Calculated mean nearest-neighbour distance and band gap of crystals that contain lithium

For 8 crystals that contain lithium, the mean nearest-neighbour distance and band gap come from calculations with optB88-vdW in CP2K 2026.2. The table collects them.

```
crystal              mean nearest-neighbour distance (Å)  band gap (eV)
Li2AlAg (F-43m)                                     2.74            0.0
Li2Zn2AsP (P-4m2)                                   2.53            0.8
LiH2NO3 (P2_1/c)                                    1.27            2.9
Li2CN2 (I4/mmm)                                     1.57            3.6
LiNbO3 (R-3)                                        1.95            3.8
Li2BrCl (P3m1)                                      2.41            5.0
Li2O (antifluorite)                                 2.00            5.4
LiF (rock salt)                                     2.03            9.0
```

The band gap does not follow the mean nearest-neighbour distance in any clear way here. The band gap ranges from 0.0 eV for Li2AlAg to 9.0 eV for LiF.